Covered here: 8 films with (10-11) faces, each with its mean nearest-neighbour distance and work function as calculated by PBEsol in SIESTA.

| crystal | crystal structure | film | mean nearest-neighbour distance (Å) | work function (eV) |
|---|---|---|---|---|
| La3Ga4Ag2(10-11) | – | 9 Å, Ag at the surface | 2.734 | 3.0 |
| LiAg3(10-11) | P6_3/mmc | 10.1 Å | 2.739 | 3.4 |
| Sc(10-11) | hcp | 5.0 Å | 3.017 | 2.6 |
| LaGa2(10-11) | – | 9 Å, Ga at the surface | 2.732 | 3.5 |
| Ag2Au(10-11) | CdI2 type | 12.0 Å | 2.854 | 4.8 |
| Li2La3Ga4(10-11) | – | 9 Å, Li at the surface | 2.769 | 2.2 |
| Ag4Te3(10-11) | R-3m | 3.6 Å | 2.693 | 5.3 |
| HfCu2P2(10-11) | P-3m1 | 8.6 Å | 2.327 | 5.2 |

At 3.017 Å, the mean nearest-neighbour distance of Sc(10-11) is the largest listed. HfCu2P2(10-11) sits at the other end with 2.327 Å. Crystals with a larger mean nearest-neighbour distance mostly have a smaller work function, though there are exceptions. Ag2Au(10-11) and La3Ga4Ag2(10-11) run against this tendency: Ag2Au(10-11) has the larger mean nearest-neighbour distance of the two (2.854 Å against 2.734 Å), yet its work function is larger (4.8 eV against 3.0 eV).